This table shows the density and minimum direct gap of 14 crystals that contain beryllium. None of the values is measured: all were calculated in the unnamed plane-wave code with PBEsol.

| crystal | structure | density (g/cm³) | minimum direct gap (eV) |
|---|---|---|---|
| RbBe2BO3F2 | R32 | 2.9 | 6.1 |
| BeCd2Se3 | P3m1 | 5.4 | 0.9 |
| BeCd4Te4Se | R3m | 5.7 | 0.5 |
| Na2BeSnS4 | I-4 | 2.8 | 2.3 |
| BeTe | wurtzite | 5.2 | 2.8 |
| BeCd3Se2S2 | Cmm2 | 5.1 | 1.3 |
| Zn3Be2SeS4 | R3m | 3.9 | 2.1 |
| LiBeN | P2_1/c | 2.0 | 2.8 |
| MgBeC4 | Cmmm | 2.0 | 2.4 |
| La2BeAs2Te | P-6m2 | 4.8 | 1.4 |
| Be4CdTe5 | I-4m2 | 5.4 | 1.6 |
| KBe2BO3F2 | R32 | 2.4 | 6.2 |
| ZnBe2Cd3O6 | P1 | 6.2 | 0.7 |
| Mg2Be2TeSe3 | R3m | 3.9 | 0.9 |

The minimum direct gap ranges from 0.5 eV for BeCd4Te4Se to 6.2 eV for KBe2BO3F2. Crystals with a larger minimum direct gap tend to have a lower density. The tendency is not without exceptions. Compare BeTe with Zn3Be2SeS4: the minimum direct gap of BeTe, 2.8 eV, is larger than the 2.1 eV of Zn3Be2SeS4, and yet the density of BeTe, 5.2 g/cm³, is higher than that of Zn3Be2SeS4, 3.9 g/cm³.